**Maximum zone-centre phonon frequency without LO shift, volume per atom and minimum optical phonon frequency computed for crystals that contain nitrogen**

I calculated the maximum zone-centre phonon frequency without LO shift, volume per atom and minimum optical phonon frequency of 6 crystals that contain nitrogen with MS2, using VASP 6.6.1, and the values are collected in the table below. I added the mean atomic mass for comparison, but it comes straight from the formula rather than from the calculations.

```json
[
  {"crystal": "InN (wurtzite)", "mean atomic mass (u)": 64.4, "max. phonon at Γ, no LO shift (cm⁻¹)": 563.4, "volume per atom (Å³)": 15.7, "min. optical phonon at Γ (cm⁻¹)": 121.5},
  {"crystal": "ScInN2 (P4/mmm)", "mean atomic mass (u)": 46.9, "max. phonon at Γ, no LO shift (cm⁻¹)": 524.8, "volume per atom (Å³)": 12.1, "min. optical phonon at Γ (cm⁻¹)": 173.0},
  {"crystal": "MgGeN2 (P3m1)", "mean atomic mass (u)": 31.2, "max. phonon at Γ, no LO shift (cm⁻¹)": 816.5, "volume per atom (Å³)": 12.0, "min. optical phonon at Γ (cm⁻¹)": 156.6},
  {"crystal": "GaN (wurtzite)", "mean atomic mass (u)": 41.9, "max. phonon at Γ, no LO shift (cm⁻¹)": 682.3, "volume per atom (Å³)": 11.2, "min. optical phonon at Γ (cm⁻¹)": 125.7},
  {"crystal": "Li2ZrN2 (P-3m1)", "mean atomic mass (u)": 26.6, "max. phonon at Γ, no LO shift (cm⁻¹)": 636.2, "volume per atom (Å³)": 10.0, "min. optical phonon at Γ (cm⁻¹)": 193.7},
  {"crystal": "Li2HfN2 (P-3m1)", "mean atomic mass (u)": 44.1, "max. phonon at Γ, no LO shift (cm⁻¹)": 657.7, "volume per atom (Å³)": 9.7, "min. optical phonon at Γ (cm⁻¹)": 190.0}
]
```

I get the highest minimum optical phonon frequency for Li2ZrN2 (193.7 cm⁻¹) and the lowest minimum optical phonon frequency for InN (121.5 cm⁻¹). As far as I can see, volume per atom tends to drop as minimum optical phonon frequency rises in this set. I'd point out ScInN2 and GaN as a counterexample. ScInN2 has a minimum optical phonon frequency of 173.0 cm⁻¹ and GaN one of 125.7 cm⁻¹, while their volumes per atom are 12.1 Å³ and 11.2 Å³, so the volume per atom of ScInN2 is larger.